Band gap, ionisation energy and electron affinity in a set of single layers

This entry holds the band gap, ionisation energy and electron affinity of 14 single layers, as calculated with revTPSS in VASP. These calculations start from structures relaxed earlier with PBEsol.

| crystal | band gap (eV) | ionisation energy (eV) | electron affinity (eV) |
|---|---|---|---|
| LiBr | 5.763 | 7.4 | 1.6 |
| GaS | 2.573 | 6.4 | 3.8 |
| BiSbS3 | 1.291 | 6.3 | 5.0 |
| YSbS3 | 1.911 | 6.2 | 4.3 |
| ScSbS3 | 1.782 | 6.1 | 4.3 |
| InSbS3 | 1.526 | 6.0 | 4.5 |
| ScBiTeSe2 | 0.897 | 5.9 | 5.0 |
| BiAsTeSe2 | 0.750 | 5.6 | 4.8 |
| AlN | 3.147 | 5.4 | 2.2 |
| Al4P3N | 1.486 | 5.3 | 3.8 |
| CrGeTe3 | 0.257 | 4.9 | 4.6 |
| Al2PN | 1.067 | 4.6 | 3.5 |
| Ge4Se3S | 1.024 | 4.3 | 3.3 |
| Ge4Te2SeS | 0.877 | 4.1 | 3.3 |

On the whole, the band gap rises with the ionisation energy: where the ionisation energy is higher, the band gap is mostly larger too. Compare BiSbS3 and AlN: ionisation energy 6.3 eV and 5.4 eV, band gap 1.291 eV and 3.147 eV. Here the crystal with the higher ionisation energy has the smaller band gap, against the trend. The largest band gap in the table belongs to LiBr (5.763 eV), the smallest to CrGeTe3 (0.257 eV). For the 4 entries that contain tellurium, the mean band gap is 0.695 eV. The remaining entries give 2.157 eV.